The table below lists the substitution energy, distance to the site's neighbours and change in volume per atom of 13 point defects in crystals that contain gallium, calculated with MACE-MPA-0 in MACE 0.3.16.

| crystal | crystal structure | defect | substitution energy (eV) | mean distance to neighbours (Å) | change in volume (%) |
|---|---|---|---|---|---|
| YGa3 | Cu3Au type | Ca-doped, cell of 32 atoms | 1.0 | 3.02 | -0.1 |
| Ga2CuAgSe4 | I-4 | Pb-doped, cell of 32 atoms | 0.6 | 2.92 | 4.3 |
| Ga | Cmce | Hg-doped, cell of 32 atoms | 0.3 | 2.85 | 1.2 |
| Ga4SnSb2Te | I-42m | Bi-doped, cell of 32 atoms | 0.8 | 2.77 | 0.4 |
| GaInAs2 | R3m | Pb-doped, cell of 28 atoms | 1.0 | 2.75 | 1.1 |
| Al3Ga3Sb5P | P3m1 | Zn-doped, cell of 36 atoms | 0.2 | 2.65 | 0.0 |
| AlGaPN | Pm | Ge-doped, cell of 32 atoms | 2.3 | 2.48 | 5.5 |
| GaInCu2O4 | P-3m1 | Hg-doped, cell of 32 atoms | 4.0 | 2.36 | 4.9 |
| Al3GaO6 | Cm | Pb-doped, cell of 30 atoms | 6.5 | 2.25 | 6.0 |
| MgGaInO4 | R3m | Sb-doped, cell of 28 atoms | 4.9 | 2.21 | 5.0 |
| AlGaO3 | R32 | Pb-doped, cell of 40 atoms | 7.3 | 2.19 | 4.4 |
| AlGa2N3 | P3m1 | Hg-doped, cell of 24 atoms | 5.0 | 2.19 | 2.9 |
| GaN | wurtzite | Al-doped, cell of 48 atoms | -1.9 | 1.91 | -0.3 |

The substitution energy ranges from -1.9 eV for Al-doped GaN to 7.3 eV for Pb-doped AlGaO3. On the whole, the substitution energy tends to be higher where the change in volume per atom is larger. Compare Hg-doped Ga and Ca-doped YGa3: the change in volume per atom is larger for Hg-doped Ga (1.2 %, against -0.1 %), but the substitution energy is lower (0.3 eV, against 1.0 eV). Taking the 4 crystals that contain oxygen on their own, their substitution energy averages 5.7 eV, against 1.0 eV for the rest.

The energies refer to neutral defects, with the pure elements as the source and sink for atoms.